The table below lists the band gaps of 8 crystals of space group Cc that contain nitrogen, which we calculate with r2SCAN in the unnamed plane-wave code. We take the structures from an earlier relaxation with PBE. The mean atomic mass needs no calculation, since the formula fixes it.

```
crystal,band gap (eV),mean atomic mass (u)
Si2GeN4,3.715,26.40
Si3Ge3N8,3.587,29.59
TaAlN2O,3.440,50.39
HfSi2N4,2.286,41.53
ZrSi2N4,2.190,29.06
Si2PbN4,1.034,45.63
ZrHf3N2,0.000,109.12
YPd3I2N2,0.000,86.25
```

The 5 crystals that contain silicon have a mean band gap of 2.562 eV, the others one of 1.147 eV. The table shows a tendency for mean atomic mass to fall where band gap rises. The tendency does not hold for TaAlN2O and ZrSi2N4. With 3.440 eV against 2.190 eV, TaAlN2O has the larger band gap, yet its mean atomic mass (50.39 u) is higher than that of ZrSi2N4 (29.06 u).